The table lists the volume per atom, minimum direct gap, formation energy and effective electron mass of 10 crystals of four elements, calculated with PBEsol in VASP.

```
crystal      structure  volume per atom (Å³)  minimum direct gap (eV)  formation energy (eV/atom)  electron mass (mₑ)
YAl2GaN4         P-42m                 12.38                    2.515                       -1.13               0.234
Ti2SnPb3O9      P4/mmm                 12.56                    1.716                       -2.08               0.684
ZnCoSiO4          Imma                  9.72                    0.718                       -1.74               2.270
K2Ca2BrCl5        Cmmm                 31.02                    4.454                       -2.21               0.443
KNaZrN2          P-4m2                 19.39                    1.744                       -0.48               0.519
Zn2Al3InSe8         C2                 24.25                    1.707                       -0.73               0.155
Cs2Pb2BrCl5     I4/mmm                 36.24                    1.675                       -1.52               0.225
Ga2In3AsP4        Imm2                 23.70                    0.515                       -0.25               0.052
HfTi2SiO8         P2/m                 10.21                    1.643                       -3.11               1.059
MgTi2GeO6           R3                 10.87                    1.941                       -2.65               2.228
```

The highest formation energy in the table belongs to Ga2In3AsP4 (-0.25 eV/atom), the lowest to HfTi2SiO8 (-3.11 eV/atom). Most crystals with a larger effective electron mass show a lower formation energy, although the pattern is not strict. Against this tendency, KNaZrN2 combines a larger effective electron mass than Cs2Pb2BrCl5 (0.519 mₑ against 0.225 mₑ) with a formation energy that is higher (-0.48 eV/atom against -1.52 eV/atom). ZnCoSiO4 and K2Ca2BrCl5 also break the tendency: ZnCoSiO4 has the larger effective electron mass, 2.270 mₑ compared with 0.443 mₑ, while its formation energy of -1.74 eV/atom is higher than the -2.21 eV/atom of K2Ca2BrCl5. For the 3 crystals that contain titanium, the mean formation energy comes to -2.61 eV/atom. The remaining crystals average -1.15 eV/atom.